### Table of minimum direct gaps for crystals that contain zinc

Below are calculated values of the minimum direct gaps for 16 crystals that contain zinc. The method is PBEsol+U, and the program is VASP 6.6.1. Before these calculations, the structures were relaxed with PBE. Unlike the other columns, the mean atomic mass comes from the formula alone.

| crystal | minimum direct gap (eV) | mean atomic mass (u) |
|---|---|---|
| MgZnO2 (P4/mmm) | 2.7 | 30.4 |
| ScZnGaO4 (R3m) | 2.7 | 34.9 |
| Zn3WPb3Sb2O14 (P321) | 2.4 | 63.9 |
| ZnAlGaO4 (R3m) | 2.3 | 32.3 |
| Zn2GeSnO6 (R3) | 2.0 | 41.8 |
| MgZn3O4 (R-3m) | 1.9 | 35.6 |
| MgZn3O4 (I-42m) | 1.9 | 35.6 |
| InGaZnO4 (R3m) | 1.6 | 44.8 |
| La4ZnHgSe8 (I-4) | 1.4 | 103.8 |
| ZnSn2O5 (Cmcm) | 1.3 | 47.8 |
| Zn5CdSeS5 (P3m1) | 1.3 | 56.5 |
| ZnSiN2 (P3m1) | 1.0 | 30.4 |
| Zn3Be2Te3Se2 (R3m) | 0.9 | 75.5 |
| ZnAs (Pbca) | 0.7 | 70.2 |
| Ca2Zn3Te3Se2 (R3m) | 0.6 | 81.7 |
| Zn3Cd4Te6Se (R3m) | 0.4 | 106.5 |

Most crystals with a larger minimum direct gap have a lower mean atomic mass. The rule is not strict. Compare Zn3WPb3Sb2O14 with ZnSiN2. The minimum direct gap is larger for Zn3WPb3Sb2O14 (2.4 eV) than for ZnSiN2 (1.0 eV). Still, the mean atomic mass of Zn3WPb3Sb2O14 is higher, at 63.9 u against 30.4 u. If only the 9 crystals that contain oxygen are counted, the mean minimum direct gap is 2.1 eV. The other crystals give a mean of 0.9 eV.